Maximum gap near the Fermi level and distance to the site's neighbours of point defects in crystals that contain cadmium

Calculations with AM05 in SIESTA 5.4.2 give the maximum gap near the Fermi level and distance to the site's neighbours of the 8 point defects in crystals that contain cadmium listed here.

| crystal | crystal structure | defect | max. gap near the Fermi level (eV) | mean distance to neighbours (Å) |
|---|---|---|---|---|
| MgZn2CdO4 | Pmm2 | In-doped, −3% biaxial strain in the (100) plane, cell of 32 atoms | 0.7 | 2.089 |
| ZnCd5Se6 | R3 | Al-doped, cell of 24 atoms | 0.6 | 2.471 |
| CdS | I-4m2 | Li-doped, +2% biaxial strain in the (001) plane, cell of 32 atoms | 1.3 | 2.477 |
| CsCdF3 | R-3m | Ca-doped, +3% biaxial strain in the (111) plane, cell of 40 atoms | 3.0 | 2.977 |
| Li2ZnCdP2 | R3m | Al-doped, +2% biaxial strain in the (0001) plane, cell of 24 atoms | 1.0 | 2.490 |
| Sr3CdF8 | Pm-3m | Hg-doped, cell of 48 atoms | 4.3 | 2.452 |
| ZnCd2Te3 | P3m1 | In-doped, cell of 24 atoms | 0.4 | 2.956 |
| CdAs2 | I4_122 | 6.25% Bi | 0.3 | 2.838 |

There is no obvious connection here between the maximum gap near the Fermi level and the distance to the site's neighbours. Among these crystals, the distance to the site's neighbours is largest for Ca-doped CsCdF3 and smallest for In-doped MgZn2CdO4, at 2.977 Å and 2.089 Å respectively.